### Density, formation energy and volume per atom calculated for crystals that contain vanadium

For 9 crystals that contain vanadium, the density, formation energy and volume per atom were computed at the PET-OMat-S level with UPET. The results are collected in the table. No calculation is required for the mean atomic mass, which is determined by the formula.

```
crystal,structure,mean atomic mass (u),density (g/cm³),formation energy (eV/atom),volume per atom (Å³)
V4AlN3,P6_3/mmc,34.1,5.50,-0.9468,10.299
TaVC2,P-6,64.0,9.64,-0.0616,11.022
ZrVC2,P4/mmm,41.5,6.21,-0.5000,11.118
VW3Si8,Immm,68.9,8.48,-0.3623,13.500
V4Co4SiGe3,P-43m,57.1,6.88,-0.4231,13.779
V3Co3Si2GeSn,Pm,57.7,6.68,-0.2551,14.349
VMo3,Cmmm,84.7,9.26,-0.0661,15.187
VPt2Si,P2_1/m,117.3,12.78,-0.4426,15.243
ZrVSnC,P3m1,68.2,5.81,0.7739,19.500
```

Of all entries, the volume per atom is largest for ZrVSnC (19.500 Å³) and smallest for V4AlN3 (10.299 Å³). Where the volume per atom is larger, the mean atomic mass is, as a rule, higher too. An exception is formed by V4Co4SiGe3 and TaVC2: the volume per atom of V4Co4SiGe3 (13.779 Å³) is larger than that of TaVC2 (11.022 Å³), yet its mean atomic mass (57.1 u) is lower than that of TaVC2 (64.0 u). Also inconsistent with the tendency are the values for V3Co3Si2GeSn and VW3Si8. The mean atomic mass of V3Co3Si2GeSn is lower (57.7 u against 68.9 u), even though V3Co3Si2GeSn has the larger volume per atom (14.349 Å³ against 13.500 Å³).